**A table of crystals of the CsCl type: bulk modulus and lattice parameter a**

For each of 16 crystals of the CsCl type, the table gives the bulk modulus and lattice parameter a, computed with r2SCAN using the VASP code.

```
crystal,bulk modulus (GPa),a (Å)
VCr,239.6,2.895
NiGe,150.5,2.936
VRu,274.4,2.989
GaRu,227.4,3.001
TiMo,181.3,3.157
ScRu,151.9,3.199
InRh,172.2,3.209
TiAu,147.1,3.259
ZrRh,175.4,3.283
ScPt,149.4,3.291
ScPd,123.5,3.297
LuIr,163.8,3.342
YHg,73.5,3.706
LaHg,55.1,3.901
RbAu,16.0,4.099
CsCl,18.7,4.142
```

A higher bulk modulus tends to go with a smaller lattice parameter a in this table. One pair that breaks the pattern is ZrRh and NiGe. Although ZrRh has a higher bulk modulus (175.4 GPa, compared with 150.5 GPa for NiGe), its lattice parameter a is larger (3.283 Å, compared with 2.936 Å). Another pair that goes against the trend is LuIr and TiAu. Although LuIr has a higher bulk modulus (163.8 GPa, against 147.1 GPa for TiAu), its lattice parameter a is larger: 3.342 Å as opposed to 3.259 Å. The bulk modulus spans the range from 16.0 GPa for RbAu to 274.4 GPa for VRu.